### A table of minimum direct gap and volume per atom for crystals of space group R-3m that contain nitrogen

Here we look at 14 crystals of space group R-3m that contain nitrogen. For each one, the table gives the minimum direct gap and volume per atom as calculated with PBEsol using Quantum ESPRESSO 7.5.

\begin{tabular}{lrr}
\hline
crystal & minimum direct gap (eV) & volume per atom (Å³) \\
\hline
GaIn3N4 & 0.41 & 11.7 \\
Li4NF & 0.75 & 9.9 \\
Ba2HN & 1.27 & 23.2 \\
Y3GaN4 & 1.29 & 13.0 \\
Sc4InN5 & 1.34 & 11.4 \\
Y2AlGa2N5 & 1.46 & 11.1 \\
Sc5Al3N8 & 1.47 & 10.1 \\
Zr3Ge3N8 & 1.48 & 11.8 \\
Y2Al3N5 & 1.49 & 10.7 \\
Sc3NO3 & 1.85 & 12.3 \\
Li5NCl2 & 2.09 & 13.3 \\
ZrCdN2 & 2.21 & 12.7 \\
Al4InN5 & 3.21 & 9.1 \\
MgSiN2 & 5.14 & 8.4 \\
\hline
\end{tabular}

A quick scan shows that the volume per atom ranges from 8.4 Å³ for MgSiN2 up to 23.2 Å³ for Ba2HN. A first guess might be that minimum direct gap and volume per atom go together, but in this table they show no clear relation. Compare Ba2HN and Y3GaN4: their minimum direct gap is nearly the same (1.27 eV and 1.29 eV), but their volume per atom differs clearly (23.2 Å³ and 13.0 Å³).